Results for point defects in crystals that contain antimony: maximum shift of a host atom and maximum gap near the Fermi level

The following table contains the calculated maximum shift of a host atom and maximum gap near the Fermi level for 6 point defects in crystals that contain antimony. All values were obtained with PBE in VASP.

| crystal | crystal structure | defect | max. shift of a host atom (Å) | max. gap near the Fermi level (eV) |
|---|---|---|---|---|
| TaSbO5 | C2/m | Ta-on-Sb antisite, cell of 28 atoms | 0.06 | 2.0 |
| AlSb | Cmc2_1 | Al interstitial, −1% biaxial strain in the (10-10) plane, cell of 33 atoms | 0.08 | 0.9 |
| GeSb2Te4 | – | Sb-on-Ge antisite, sheet, cell of 28 atoms | 0.15 | 0.5 |
| GeSb2Te2Se2 | – | Ge-on-Sb antisite (next to 6 Te), sheet, cell of 28 atoms | 0.25 | 0.6 |
| Al6Sb2As3P | Cm | As vacancy (site 3 of 3), cell of 35 atoms | 0.45 | 0.2 |
| BiSbTe2Se | – | Sb vacancy (next to 1 Se and 5 Te), sheet, cell of 19 atoms | 1.37 | 0.5 |

The maximum shift of a host atom ranged from 0.06 Å for the Ta-on-Sb antisite in TaSbO5 to 1.37 Å for the Sb vacancy in BiSbTe2Se. On the whole, the maximum gap near the Fermi level and the maximum shift of a host atom moved in opposite directions: crystals whose maximum gap near the Fermi level was larger mostly had a smaller maximum shift of a host atom. An exception was the Ge-on-Sb antisite in GeSb2Te2Se2, whose maximum gap near the Fermi level of 0.6 eV exceeded the 0.5 eV of the Sb-on-Ge antisite in GeSb2Te4, while its maximum shift of a host atom of 0.25 Å was larger than the 0.15 Å of the Sb-on-Ge antisite in GeSb2Te4.